The data cover 11 films that contain oxygen. For each one the table gives the minimum direct gap, electron affinity and ionisation energy. We calculated them with HSE06@PBE, using GPAW. Before these calculations, all structures had been relaxed with PBE.

```json
[
  {"crystal": "AlGaTeO6(100)", "crystal structure": "P-42_1m", "film": "9.1 Å", "minimum direct gap (eV)": 2.74, "electron affinity (eV)": 6.386, "ionisation energy (eV)": 9.1},
  {"crystal": "GeO2(001)", "crystal structure": "Pa-3", "film": "4.8 Å", "minimum direct gap (eV)": 2.57, "electron affinity (eV)": 6.256, "ionisation energy (eV)": 8.8},
  {"crystal": "PbSb2O6(11-20)", "crystal structure": "P-31m", "film": "5.4 Å", "minimum direct gap (eV)": 3.94, "electron affinity (eV)": 4.107, "ionisation energy (eV)": 8.1},
  {"crystal": "TaNO(001)", "crystal structure": "P2_1/c", "film": "5.2 Å", "minimum direct gap (eV)": 3.12, "electron affinity (eV)": 4.037, "ionisation energy (eV)": 7.1},
  {"crystal": "TeO2(001)", "crystal structure": "P2_12_12_1", "film": "8.8 Å", "minimum direct gap (eV)": 4.21, "electron affinity (eV)": 3.761, "ionisation energy (eV)": 7.9},
  {"crystal": "WPbO4(001)", "crystal structure": "I4_1/a", "film": "12.2 Å", "minimum direct gap (eV)": 4.66, "electron affinity (eV)": 3.597, "ionisation energy (eV)": 8.2},
  {"crystal": "Ca2PbO4(010)", "crystal structure": "Pbam", "film": "9.9 Å", "minimum direct gap (eV)": 3.04, "electron affinity (eV)": 3.512, "ionisation energy (eV)": 6.3},
  {"crystal": "TaNbO5(010)", "crystal structure": "P2_1/m", "film": "7.7 Å", "minimum direct gap (eV)": 5.04, "electron affinity (eV)": 3.350, "ionisation energy (eV)": 7.7},
  {"crystal": "Y2Si2O7(110)", "crystal structure": "–", "film": "11 Å, O at the surface", "minimum direct gap (eV)": 5.85, "electron affinity (eV)": 1.779, "ionisation energy (eV)": 7.6},
  {"crystal": "RbClO3(11-20)", "crystal structure": "R3m", "film": "9.1 Å", "minimum direct gap (eV)": 6.66, "electron affinity (eV)": 0.860, "ionisation energy (eV)": 7.4},
  {"crystal": "LaOF(110)", "crystal structure": "half-Heusler", "film": "8.2 Å", "minimum direct gap (eV)": 5.40, "electron affinity (eV)": 0.798, "ionisation energy (eV)": 6.1}
]
```

As a rule of thumb, a larger electron affinity comes with a smaller minimum direct gap in this table. Some crystals do not follow it. The trend does not hold for PbSb2O6(11-20) and Ca2PbO4(010). Electron affinity: 4.107 eV for PbSb2O6(11-20), 3.512 eV for Ca2PbO4(010). Minimum direct gap: 3.94 eV for PbSb2O6(11-20), 3.04 eV for Ca2PbO4(010). So PbSb2O6(11-20) has the larger electron affinity, but its minimum direct gap is larger.